The table below lists the densities of states near the Fermi level of 13 crystals of three elements, as calculated with revPBE in FLEUR. Relaxation of the crystal structures had been carried out beforehand with PBEsol. Unlike the other columns, the mean atomic mass was taken from the formula rather than calculated.

```
crystal    structure  mean atomic mass (u)  DOS within 0.2 eV of the Fermi level (states/eV per atom)
FeNi6Pt         Pmm2                    75                                                      1.239
Al2Co3Rh3      P-6m2                    67                                                      1.500
AgPt2Ru         P3m1                   150                                                      1.142
Zr2Ti3N5        R-3m                    40                                                      0.394
ZrCu2P2        P-3m1                    56                                                      0.141
In2Ag3Au       P-6m2                   125                                                      0.229
LaNi2P2       I4/mmm                    64                                                      0.369
TaSiGe2        P-4m2                    89                                                      0.743
TiTa3C4       P4/mmm                    80                                                      0.325
Zr3MoC4         C2/m                    52                                                      0.352
Sc6NiTe2       P-62m                    65                                                      1.253
TiTaMo          I4mm                   108                                                      1.397
MoSiGe          I4mm                    66                                                      0.115
```

The values did not reveal any clear connection between the density of states near the Fermi level and the mean atomic mass. The density of states near the Fermi level ranged from 0.115 states/eV per atom for MoSiGe to 1.500 states/eV per atom for Al2Co3Rh3.